We calculate the density of states near the Fermi level, volume per atom and density of 6 crystals that contain phosphorus with PBE+D3, using VASP, and collect the values in the table below. The column for mean atomic mass comes from the formula alone and not from the calculations.

| crystal | DOS within 0.2 eV of the Fermi level (states/eV per atom) | volume per atom (Å³) | density (g/cm³) | mean atomic mass (u) |
|---|---|---|---|---|
| BP (rock salt) | 0.4 | 9.865 | 3.517 | 20.89 |
| BP (NiAs type) | 0.3 | 10.077 | 3.443 | 20.89 |
| InBP2 (P3m1) | 0.1 | 18.001 | 4.326 | 46.89 |
| InBP2 (R3m) | 0.1 | 18.165 | 4.287 | 46.89 |
| Cu3P (P6_3/mmc) | 0.1 | 12.250 | 7.510 | 55.40 |
| Ga3SbAsP (P3m1) | 0.0 | 24.265 | 4.982 | 72.80 |

BP (rock salt) has the highest density of states near the Fermi level in the table, 0.4 states/eV per atom, and Ga3SbAsP has the lowest, 0.0 states/eV per atom. In most cases, a crystal with a larger volume per atom has a lower density of states near the Fermi level.